The 11 crystals that contain oxygen below are listed with their maximum zone-centre phonon frequency without LO shift, formation energy and minimum optical phonon frequency, computed by MACE-MPA-0 in MACE 0.3.16.

| crystal | max. phonon at Γ, no LO shift (cm⁻¹) | formation energy (eV/atom) | min. optical phonon at Γ (cm⁻¹) |
|---|---|---|---|
| Cu2GeO2 (C2/c) | 528 | −0.77 | 39.57 |
| HfCu2GeO4 (P-3m1) | 604 | −1.62 | −44.28 |
| YCuSeO (R3m) | 348 | −1.81 | 78.20 |
| SiGeSn2O8 (I-4) | 822 | −1.94 | 90.13 |
| Na2HgSiO4 (C222_1) | 826 | −1.94 | 33.78 |
| ScZn3InO6 (R3m) | 609 | −2.04 | 53.60 |
| Zr3SiGe2O12 (P2) | 942 | −2.70 | −25.90 |
| ScNbO4 (P-4m2) | 613 | −3.04 | −130.42 |
| Hf2Ti3O10 (C2/m) | 662 | −3.21 | −175.89 |
| Ca2ScTaO6 (Amm2) | 807 | −3.22 | −69.12 |
| Ba3HfTi2O9 (Pmm2) | 731 | −3.32 | −220.22 |

The table shows a broad positive relation between formation energy and minimum optical phonon frequency: a higher formation energy usually accompanies a higher minimum optical phonon frequency. A deviation: HfCu2GeO4 has formation energy −1.62 eV/atom and minimum optical phonon frequency −44.28 cm⁻¹, while ScZn3InO6 has formation energy −2.04 eV/atom and minimum optical phonon frequency 53.60 cm⁻¹. Although the formation energy of HfCu2GeO4 is higher, its minimum optical phonon frequency is lower. Averaged over the 3 crystals that contain copper, the formation energy is −1.40 eV/atom. The average over the others is −2.68 eV/atom.

In the table of phonon frequencies, negative values denote imaginary frequencies. An imaginary frequency indicates that the structure is not stable in this form.